## The minimum direct gap, ionisation energy and electron affinity of selected films that contain oxygen, as calculated

What follows is a table of minimum direct gap, ionisation energy and electron affinity for 7 films that contain oxygen, computed with Quantum ESPRESSO 7.5 at the vdW-DF3-opt1 level. The geometries come from an earlier relaxation with HSE06 and were kept as they were for the present calculations.

| crystal | crystal structure | film | minimum direct gap (eV) | ionisation energy (eV) | electron affinity (eV) |
|---|---|---|---|---|---|
| Bi2SO2(001) | Pnnm | 7.6 Å | 1.74 | 5.18 | 3.47 |
| Zn2GaNO2(100) | Cmc2_1 | 4.8 Å | 1.56 | 5.65 | 4.09 |
| Pb3O4(100) | Pbam | 17.0 Å | 1.60 | 6.22 | 4.88 |
| InBiO3(11-20) | R3c | 11.7 Å | 2.54 | 6.33 | 3.90 |
| MgTiO3(11-20) | R3c | 5.1 Å | 3.45 | 6.87 | 3.43 |
| HfGeO4(101) | I4_1/a | 4.4 Å | 3.58 | 7.18 | 3.72 |
| TiO2(110) | Pbcn | 10.5 Å | 2.73 | 7.45 | 4.76 |

Across the table, crystals with a higher ionisation energy tend to have a larger minimum direct gap as well, although the trend is not strict. One departure from this trend is Zn2GaNO2(100): its ionisation energy of 5.65 eV is higher than that of Bi2SO2(001) (5.18 eV), yet its minimum direct gap, 1.56 eV, is smaller than the 1.74 eV of Bi2SO2(001). The minimum direct gap ranges from 1.56 eV for Zn2GaNO2(100) up to 3.58 eV for HfGeO4(101).